Computed densities of states near the Fermi level in crystals that contain cadmium

For 10 crystals that contain cadmium, the densities of states near the Fermi level were calculated with r2SCAN in VASP, and the results are collected in the table. The calculations start from structures that had already been relaxed with LDA. The mean atomic mass in the table is not a result of the calculations but follows directly from the chemical formula.

```
crystal      structure  DOS within 0.2 eV of the Fermi level (states/eV per atom)  mean atomic mass (u)
Cd2SnTeSe2      I4/mmm                                                       0.18                104.85
CdNiPt2           C2/m                                                       0.95                140.32
BaVCdO4           I4mm                                                       0.33                 52.10
ZnCdPF           P-6m2                                                       0.05                 56.94
In2CdGeO6        P-6m2                                                       0.08                 51.07
HgCdTe2         P4/mmm                                                       0.41                142.05
RbLuCd6           C2/m                                                       0.44                116.86
Mg3Cd       Cu3Au type                                                       0.36                 46.33
CdSiAs2           P3m1                                                       0.34                 72.58
Cd4HgRh2Si         R3m                                                       0.36                110.52
```

On the whole, the density of states near the Fermi level and the mean atomic mass rise together: where the density of states near the Fermi level is higher, the mean atomic mass is mostly higher too. Mg3Cd and Cd2SnTeSe2 go against this tendency. The density of states near the Fermi level of Mg3Cd is higher (0.36 states/eV per atom against 0.18 states/eV per atom), while its mean atomic mass is lower: 46.33 u against 104.85 u.